Crystals that contain lutetium compared by minimum direct gap and maximum zone-centre phonon frequency without LO shift

Here we compare 8 crystals that contain lutetium by their minimum direct gap and maximum zone-centre phonon frequency without LO shift. All values come from calculations with PBE in Quantum ESPRESSO.

```
crystal             minimum direct gap (eV)  max. phonon at Γ, no LO shift (cm⁻¹)
LuAl2BiO6 (Fm-3m)                      2.47                                821.97
LuTaO4 (P-4m2)                         2.89                                646.78
Ba2LuNbO6 (Fm-3m)                      3.01                                764.33
LuScO3 (P3m1)                          4.15                                532.95
LuYO3 (P3m1)                           4.38                                505.30
LaLuAl2O6 (R32)                        5.03                                732.96
Cs2LiLuCl6 (Fm-3m)                     5.39                                268.98
LuF3 (P-3m1)                           7.74                                434.79
```

When we move to crystals whose maximum zone-centre phonon frequency without LO shift is higher, the minimum direct gap mostly becomes smaller. Compare LaLuAl2O6 with LuScO3: the maximum zone-centre phonon frequency without LO shift is 732.96 cm⁻¹ for LaLuAl2O6 and 532.95 cm⁻¹ for LuScO3, while the minimum direct gap is 5.03 eV and 4.15 eV. So the crystal with the higher maximum zone-centre phonon frequency without LO shift here has the larger minimum direct gap. Of all entries, LuAl2BiO6 has the highest maximum zone-centre phonon frequency without LO shift, at 821.97 cm⁻¹, and Cs2LiLuCl6 the lowest maximum zone-centre phonon frequency without LO shift, at 268.98 cm⁻¹.